**Minimum direct gaps of crystals of three elements**

We ran PBE0 calculations in VASP 6.6.1 for 7 crystals of three elements and report their minimum direct gaps in the following table. We did not relax the structures with the same method: that step was done with r2SCAN. The mean atomic mass is listed for reference and follows from the formula, not from any calculation.

```
crystal   structure  minimum direct gap (eV)  mean atomic mass (u)
LuVS4      I4_1/amd                    2.230                    59
B5As2P3         R3m                    4.200                    30
CuBiO2       P2_1/m                    2.915                    76
Mg3ZnO4       P-43m                    5.152                    25
TiSnO3         Amm2                    3.568                    43
Tl4PbTe3     I4/mcm                    1.071                   176
AlCuS2          R3m                    1.557                    39
```

Of all entries, Mg3ZnO4 has the largest minimum direct gap (5.152 eV), while Tl4PbTe3 has the smallest (1.071 eV). In most cases, the crystal with the larger minimum direct gap has the lower mean atomic mass. An example that does not fit is CuBiO2, whose minimum direct gap (2.915 eV) is larger than that of AlCuS2 (1.557 eV), although its mean atomic mass (76 u) is higher than that of AlCuS2 (39 u). Splitting the table helps here: 3 crystals contain oxygen, with a mean minimum direct gap of 3.878 eV, while the other crystals average 2.264 eV.